Calculations with PET-OMat-S+D3(BJ) in UPET provide the change in volume per atom and distance to the site's neighbours of 6 antimony-doped crystals, which are given in the table below.

| crystal | crystal structure | defect | change in volume (%) | mean distance to neighbours (Å) |
|---|---|---|---|---|
| BaSnF4 | P4/nmm | Sb-doped, cell of 24 atoms | 0.06 | 2.131 |
| Mg4Te3S | P3m1 | Sb-doped, cell of 32 atoms | 0.00 | 2.721 |
| In4TeSeS2 | P3m1 | Sb-doped, cell of 32 atoms | 2.28 | 2.783 |
| ZrHf2Se3S3 | P3m1 | Sb-doped, cell of 36 atoms | 0.07 | 2.926 |
| Si5SnC6 | R3 | Sb-doped, cell of 48 atoms | −0.23 | 2.092 |
| Se5S | C2 | Sb-doped, cell of 36 atoms | −0.76 | 2.610 |

Sb-doped ZrHf2Se3S3 shows the largest distance to the site's neighbours in the table (2.926 Å), while the smallest belongs to Sb-doped Si5SnC6 (2.092 Å). On the whole, the crystals with the larger distance to the site's neighbours are also those with the larger change in volume per atom. Sb-doped Mg4Te3S and Sb-doped BaSnF4 form an exception: with distance to the site's neighbours values of 2.721 Å and 2.131 Å, the change in volume per atom of Sb-doped Mg4Te3S (0.00 %) is smaller than that of Sb-doped BaSnF4 (0.06 %). Averaged over the 3 crystals that contain selenium, the distance to the site's neighbours is 2.773 Å. For the remaining crystals the mean is 2.315 Å.